Below are the band gaps of 11 crystals that contain calcium. They were calculated with revPBE+D3(BJ). The program was CP2K. The crystal structures had been relaxed beforehand with a different method, PBE. Unlike the other columns, the mean atomic mass does not come from the calculations. It is read off the formula.

| crystal | band gap (eV) | mean atomic mass (u) |
|---|---|---|
| CaMgO2 (R-3m) | 4.31 | 24.1 |
| CaMgO2 (Fd-3m) | 4.22 | 24.1 |
| CaCdF4 (P4/mmm) | 4.19 | 38.1 |
| CaMgO2 (Imma) | 3.60 | 24.1 |
| CaMgO2 (P4/mmm) | 3.11 | 24.1 |
| CaGe2O5 (P-1) | 2.38 | 33.2 |
| CaZn3O4 (Pm) | 1.41 | 37.5 |
| Na5SrCaP3 (I-4m2) | 0.73 | 33.6 |
| K5SrCaP3 (I-4m2) | 0.54 | 41.6 |
| Cs5SrCaP3 (I-4m2) | 0.28 | 88.5 |
| Ca2SnPbO6 (P4/mmm) | 0.00 | 50.2 |

CaMgO2 (R-3m) has the largest band gap in the table, at 4.31 eV. Ca2SnPbO6 has the smallest, at 0.00 eV. Crystals with a higher mean atomic mass mostly have a smaller band gap. CaCdF4 and CaGe2O5 go against this tendency. The mean atomic mass of CaCdF4 is higher, at 38.1 u against 33.2 u. Yet its band gap is larger, at 4.19 eV against 2.38 eV. Consider the 4 crystals that contain magnesium. Their band gap has a mean of 3.81 eV. The other crystals have a mean band gap of 1.36 eV. CaCdF4 and CaZn3O4 have nearly the same mean atomic mass, 38.1 u and 37.5 u. Their band gap differs clearly, with 4.19 eV against 1.41 eV.